Longitudinal speed of sound, elastic constant C11, Debye temperature and elastic constant C44 of crystals that contain rubidium

Below are the longitudinal speed of sound, elastic constant C11, Debye temperature and elastic constant C44 of 11 crystals that contain rubidium. Each value was computed with r2SCAN in VASP.

```
crystal,structure,longitudinal speed of sound (km/s),C11 (GPa),elastic Debye temperature (K),C44 (GPa)
RbBiO3,cubic perovskite,5.36,254.82,435,63.2
RbCaF3,cubic perovskite,5.28,124.01,375,20.4
RbMg4As2P,P4/mmm,4.29,91.34,277,7.1
RbBrO3,R3m,3.30,48.04,244,16.0
RbF,rock salt,3.59,66.27,227,9.2
RbH,rock salt,2.98,27.65,199,7.1
Rb2TiCl6,Fm-3m,3.04,23.20,187,10.7
RbCdBr3,cubic perovskite,3.29,53.51,180,10.7
Rb2ZrCl6,Fm-3m,2.90,22.28,174,9.7
RbCl,rock salt,3.18,40.69,174,4.8
Rb2WI6,Fm-3m,2.02,17.34,104,8.3
```

The elastic constant C11 ranges from 17.34 GPa for Rb2WI6 to 254.82 GPa for RbBiO3. There is a general tendency for the elastic constant C11 to be higher where the longitudinal speed of sound is higher.

Compare RbBrO3 (longitudinal speed of sound 3.30 km/s, elastic constant C11 48.04 GPa) with RbCdBr3 (longitudinal speed of sound 3.29 km/s, elastic constant C11 53.51 GPa). The longitudinal speed of sound is higher for RbBrO3, but the elastic constant C11 is lower, contrary to the tendency. Similar longitudinal speeds of sound do not imply similar elastic constants C11. RbBiO3 has a longitudinal speed of sound of 5.36 km/s and RbCaF3 one of 5.28 km/s, yet their elastic constants C11 are 254.82 GPa and 124.01 GPa.